**Calculated band gaps of crystals of space group Cmcm**

For 6 crystals of space group Cmcm, the table reports band gaps as obtained from calculations with LDA. These calculations were carried out in the unnamed plane-wave code. Unlike the other columns, the mean atomic mass comes from the formula alone.

```
crystal  mean atomic mass (u)  band gap (eV)
SiO2                       20            5.4
Mg2NbN3                    31            1.6
Ca3SnH2                    40            0.1
YSi                        58            0.0
CuI                        95            0.8
Pt3Ge2                    146            0.0
```

The data show a tendency for the band gap and the mean atomic mass to move in opposite directions. A crystal with a larger band gap mostly has a lower mean atomic mass. One exception concerns CuI and Ca3SnH2. Of the two, CuI has the larger band gap, at 0.8 eV compared with 0.1 eV. Its mean atomic mass of 95 u is nevertheless higher than the 40 u found for Ca3SnH2.